# Results for crystals of three elements: band gaps

The band gaps given here for 12 crystals of three elements were obtained by calculation, with PW91 as the method and FLEUR as the code. Structural relaxation was carried out earlier with PBE+D3(BJ), and the relaxed structures served as input for these calculations. No calculation is needed for the mean atomic mass, since it follows from the formula alone.

```
crystal          band gap (eV)  mean atomic mass (u)
MoSeS (P-3m1)            0.555                 68.99
TiPtS4 (P2/m)            0.245                 61.86
InAuSe2 (P3m1)           0.000                117.43
HfVS4 (P-3m1)            0.000                 59.61
TaSeS (P-6m2)            0.000                 97.33
Bi4Se3S3 (P2/m)          0.338                116.90
CdHgBr4 (P-4m2)          1.676                105.44
Bi2Te2S (R3m)            0.599                141.04
ZrHfS4 (P2/m)            0.696                 66.33
Pt2TeSe3 (P3m1)          0.000                125.78
BiPTe2 (P3m1)            0.000                123.79
HfSnS4 (P-3m1)           0.885                 70.91
```

No clear connection between the mean atomic mass and the band gap can be seen in these results. The measured band gaps are usually larger than those calculated with PW91.